# Calculated elastic constant C11 and shear modulus of crystals of four elements

For 11 crystals of four elements, we calculated the elastic constant C11 and shear modulus with MACE-MPA-0, using MACE, and gathered the results in the table.

| crystal | structure | C11 (GPa) | shear modulus (GPa) |
|---|---|---|---|
| Sn8Sb4Br3Cl | R-3m | 47 | 9.4 |
| AlGaAg2S4 | I-42m | 71 | 20.2 |
| LaScB2Se6 | R-3 | 83 | 15.9 |
| Al2Ga3SbAs4 | R3m | 113 | 30.0 |
| Al2GaP2N | P3m1 | 152 | 45.5 |
| Ga4CdSnO8 | F-43m | 155 | 20.4 |
| CoPtRuSi6 | I4mm | 186 | 24.8 |
| AgSiBO4 | I-4 | 207 | 48.6 |
| ZrTiVN3 | P3m1 | 387 | 116.9 |
| ZrNb5CN5 | P4mm | 457 | 87.8 |
| TaCrWN3 | P3m1 | 478 | 120.9 |

The elastic constant C11 generally follows the shear modulus. Crystals with a higher shear modulus mostly show a higher elastic constant C11, even if not all of them do. Compare Al2Ga3SbAs4 with Ga4CdSnO8. Al2Ga3SbAs4 has a higher shear modulus, 30.0 GPa against 20.4 GPa, and still its elastic constant C11, at 113 GPa, is lower than that of Ga4CdSnO8, at 155 GPa. On average, the shear modulus is 92.8 GPa for the 4 crystals that contain nitrogen and 24.2 GPa for the others.